For 10 crystals of space group I4/mmm, we calculated the volume per atom and density with PBEsol+D3(BJ), using VASP, and the results are collected in the table below. The column for mean atomic mass is derived from each formula and does not depend on the calculations.

\begin{tabular}{lrrr}
\hline
crystal & volume per atom (Å³) & mean atomic mass (u) & density (g/cm³) \\
\hline
CoO & 9.6 & 37 & 6.5 \\
Al2Cu & 15.2 & 39 & 4.3 \\
Mg3Te & 22.0 & 50 & 3.8 \\
Ga & 16.8 & 70 & 6.9 \\
WSi2 & 13.0 & 80 & 10.2 \\
Ga3Sb & 19.6 & 83 & 7.0 \\
CePd2P2 & 15.8 & 83 & 8.7 \\
Rb & 78.6 & 85 & 1.8 \\
Sb & 25.1 & 122 & 8.1 \\
HgI & 31.6 & 164 & 8.6 \\
\hline
\end{tabular}

Crystals with a higher mean atomic mass tend to have a larger volume per atom as well. The trend does not hold for CePd2P2 and Mg3Te. Although the mean atomic mass of CePd2P2, 83 u, is higher than that of Mg3Te, 50 u, its volume per atom is smaller, at 15.8 Å³ against 22.0 Å³. Among these crystals, Rb has the largest volume per atom at 78.6 Å³, while CoO has the smallest at 9.6 Å³.